Minimum direct gap and interlayer binding energy of sheets that contain selenium from calculation

Using GPAW, we computed the minimum direct gap and interlayer binding energy of 7 sheets that contain selenium at the r2SCAN+D3(BJ) level. The results are listed in the table.

```json
[
  {"crystal": "GeSeS", "form": "turned 180°, Se over Se", "minimum direct gap (eV)": 0.794, "binding energy of the two layers (J/m²)": 0.30},
  {"crystal": "HfTeSe", "form": "turned 180°, Se over Hf", "minimum direct gap (eV)": 0.956, "binding energy of the two layers (J/m²)": 0.31},
  {"crystal": "Sb2TeSe2", "form": "turned 180°, Se over Se", "minimum direct gap (eV)": 0.966, "binding energy of the two layers (J/m²)": 0.18},
  {"crystal": "SnSeS", "form": "parallel, S over S", "minimum direct gap (eV)": 1.539, "binding energy of the two layers (J/m²)": 0.28},
  {"crystal": "GaInSe2", "form": "turned 180°, Se over a hollow", "minimum direct gap (eV)": 1.548, "binding energy of the two layers (J/m²)": 0.25},
  {"crystal": "In2SeS", "form": "turned 180°, S over In", "minimum direct gap (eV)": 1.671, "binding energy of the two layers (J/m²)": 0.25},
  {"crystal": "GaSe", "form": "turned 180°, Se over Se", "minimum direct gap (eV)": 2.318, "binding energy of the two layers (J/m²)": 0.16}
]
```

The minimum direct gap and the interlayer binding energy are inversely correlated: where the minimum direct gap is larger, the interlayer binding energy is usually lower. For GaInSe2 and Sb2TeSe2 the trend is reversed: GaInSe2 has the larger minimum direct gap of the two (1.548 eV against 0.966 eV), while its interlayer binding energy is higher (0.25 J/m² against 0.18 J/m²). Of all entries, the minimum direct gap is largest for GaSe, at 2.318 eV, and smallest for GeSeS, at 0.794 eV.